### Crystals of two elements: calculated minimum direct gap and density

For 9 crystals of two elements, the minimum direct gap and density given below were computed with GPAW at the revPBE+D3 level.

```
crystal    structure  minimum direct gap (eV)  density (g/cm³)
GaN      zinc blende                    1.574             5.82
In2S3           R-3c                    0.716             4.83
AlN         wurtzite                    4.190             3.23
GaN         wurtzite                    1.714             5.82
Lu2O3          P-3m1                    3.801            10.18
BAs         wurtzite                    2.175             5.17
AlAs        wurtzite                    1.828             3.66
ZnS         wurtzite                    2.406             4.20
ZnTe        wurtzite                    1.446             5.69
```

The highest density in the table, 10.18 g/cm³, belongs to Lu2O3, and the lowest, 3.23 g/cm³, to AlN. The density and the minimum direct gap do not appear to be correlated in any systematic way for these crystals.